### Distance to the site's neighbours, substitution energy and change in volume per atom in a set of vanadium-doped crystals

We list 10 vanadium-doped crystals in the table below. Each row shows the distance to the site's neighbours, substitution energy and change in volume per atom of one crystal. These values were computed with SevenNet-l3i5 in SevenNet.

| crystal | crystal structure | defect | mean distance to neighbours (Å) | substitution energy (eV) | change in volume (%) |
|---|---|---|---|---|---|
| In | I4/mmm | V-doped, cell of 32 atoms | 3.15 | 1.25 | -2.48 |
| Ti2Rh | I4/mmm | V-doped, cell of 27 atoms | 2.89 | 0.54 | -0.72 |
| Ru | fcc | V-doped, cell of 27 atoms | 2.72 | -0.83 | -0.55 |
| ZnAg2GeTe4 | I-4 | V-doped, cell of 32 atoms | 2.59 | 0.04 | -0.34 |
| CrSi2 | I4/mmm | V-doped, cell of 27 atoms | 2.52 | 0.12 | 0.73 |
| ScTaN2 | P6_3/mmc | V-doped, cell of 32 atoms | 2.16 | 2.85 | -0.68 |
| Zr3Hf2NbN6 | P3m1 | V-doped, cell of 48 atoms | 2.16 | 1.00 | -0.72 |
| Ti2NbN3 | I4/mmm | V-doped, cell of 30 atoms | 2.09 | -0.33 | -1.53 |
| ZrTi2H3 | Ama2 | V-doped, cell of 24 atoms | 1.87 | 0.86 | -3.23 |
| Ge3N4 | P31c | V-doped, cell of 28 atoms | 1.87 | -0.82 | 0.83 |

Sorting these crystals by substitution energy gives no clear pattern in the distance to the site's neighbours. The substitution energy is almost equal for V-doped Ru (-0.83 eV) and V-doped Ge3N4 (-0.82 eV). The distance to the site's neighbours is not. It is 2.72 Å for V-doped Ru and 1.87 Å for V-doped Ge3N4. The defect energies are for neutral defects. The atoms involved are exchanged with the pure elements.